Crystals that contain fluorine: band gaps

The band gaps of 8 crystals that contain fluorine were calculated with PW91, using FLEUR MaX-R8.1, and are collected in the table. All structures were first relaxed using r2SCAN. The mean atomic mass is not a calculated result. It follows from the formula.

| crystal | structure | band gap (eV) | mean atomic mass (u) |
|---|---|---|---|
| ZrTaF6 | Fm-3m | 0.00 | 48 |
| PbClF | P4/nmm | 3.44 | 87 |
| PbF2 | Pnma | 4.31 | 82 |
| MgF2 | rutile | 7.25 | 21 |
| ZrVF6 | Fm-3m | 1.21 | 32 |
| BaCdPF | P4/nmm | 1.13 | 75 |
| RbKCd2F6 | Fm-3m | 3.17 | 46 |
| GeClF | P4/nmm | 2.51 | 42 |

The largest band gap belongs to MgF2 (7.25 eV) and the smallest to ZrTaF6 (0.00 eV). No consistent trend connects the band gap with the mean atomic mass in the table.